The maximum zone-centre phonon frequency without LO shift, band gap and minimum optical phonon frequency of crystals of space group Fm-3m

I ran PBE+D3 calculations in CP2K 2026.2 for 8 crystals of space group Fm-3m, and the table below gives the maximum zone-centre phonon frequency without LO shift, band gap and minimum optical phonon frequency that came out of them.

```
crystal     max. phonon at Γ, no LO shift (cm⁻¹)  band gap (eV)  min. optical phonon at Γ (cm⁻¹)
Ba2SbPO6                                  656.48           1.82                           -131.2
Cs2InAgBr6                                163.10           0.22                             28.5
Cs2LiInBr6                                189.42           1.41                             34.5
Li3Bi                                     328.80           0.33                            173.5
Li3Cd                                     365.27           0.00                            182.9
Li3Sb                                     354.41           0.71                            186.9
Li3Ag                                     386.82           0.00                            187.1
Li3Au                                     415.70           0.00                            204.4
```

The minimum optical phonon frequency tends to move opposite to the band gap, in the sense that crystals whose band gap is larger mostly have a lower minimum optical phonon frequency. Li3Sb and Cs2InAgBr6 go against the trend. With a band gap of 0.71 eV, Li3Sb lies above Cs2InAgBr6 at 0.22 eV, while its minimum optical phonon frequency is higher, at 186.9 cm⁻¹ against 28.5 cm⁻¹. The table lists the phonon frequencies, and any that are negative are really imaginary. That is the sign that the structure is not stable in this particular form. Whether all of these crystals can be made is not something these calculations can tell, and some of them exist only on paper so far.